For this sheet I ran LDA calculations in SIESTA on 11 point defects in crystals that contain boron. The table gives the resulting maximum atomic spin moment and gap between filled and empty levels. Before these calculations, I relaxed the crystal structures with r2SCAN.

```
crystal,crystal structure,defect,max. spin moment of an atom (μB),gap between filled and empty levels (eV)
CuBC4N4,P-43m,"Ga-doped, cell of 40 atoms",0.2,0.00
AlGaB4N6,Pm,"N vacancy (site 3 of 6), cell of 23 atoms",0.4,0.00
AlBO3,R-3c,"Zn-doped, cell of 40 atoms",0.2,0.00
Mg3BN3,P4/mmm,"B interstitial, cell of 57 atoms",0.1,0.00
GaBO3,R-3c,"Ge-doped, cell of 40 atoms",0.3,0.04
NaMgBO3,C2/c,"Pb-doped, cell of 36 atoms",0.4,0.26
BN,wurtzite,"B vacancy, cell of 47 atoms",0.6,0.31
AlBN2,P3m1,"N vacancy (next to 1 B), cell of 35 atoms",0.4,0.34
InBO3,R-3c,16.7% N,0.7,0.46
BAsO4,I-4,"B-on-As antisite, cell of 30 atoms",0.4,0.75
BPO4,I-4,"P interstitial, cell of 31 atoms",0.7,0.82
```

Crystals with a larger maximum atomic spin moment mostly have a larger gap between filled and empty levels as well. One counterexample is the N vacancy in AlGaB4N6 compared with Ge-doped GaBO3. Its maximum atomic spin moment is larger (0.4 μB versus 0.3 μB), while its gap between filled and empty levels is smaller (0.00 eV versus 0.04 eV).